# Table of density and mean nearest-neighbour distance for crystals of space group P-6m2

This log entry collects the density and mean nearest-neighbour distance of 8 crystals of space group P-6m2, calculated at the r2SCAN+rVV10 level in VASP. The mean atomic mass follows from the formula alone and is not an output of the runs.

| crystal | density (g/cm³) | mean nearest-neighbour distance (Å) | mean atomic mass (u) |
|---|---|---|---|
| CdSnTe2 | 4.99 | 2.862 | 121.58 |
| HgSnSe2 | 5.67 | 2.673 | 119.31 |
| WMoS4 | 6.24 | 2.406 | 68.01 |
| LuIn2Bi2As | 6.83 | 2.768 | 149.58 |
| Al3Ir | 7.55 | 2.618 | 68.29 |
| ReMoTe4 | 8.45 | 2.712 | 132.09 |
| Sc2TlBi3 | 8.48 | 3.032 | 153.54 |
| In2Bi3Sb | 9.03 | 3.216 | 163.06 |

Set side by side, density and mean atomic mass mostly move in the same direction, a higher density going with a higher mean atomic mass. Not every pair follows the tendency. The density of WMoS4 is higher than that of CdSnTe2 (6.24 g/cm³ versus 4.99 g/cm³), while its mean atomic mass of 68.01 u is lower than the 121.58 u of CdSnTe2. Density of CdSnTe2 is below that of WMoS4 in spite of heavier atoms, because each atom of CdSnTe2 occupies more volume, 40.468 Å³ versus 18.108 Å³. Among the 3 crystals that contain bismuth, the mean density comes to 8.11 g/cm³, while the others have a mean of 6.58 g/cm³.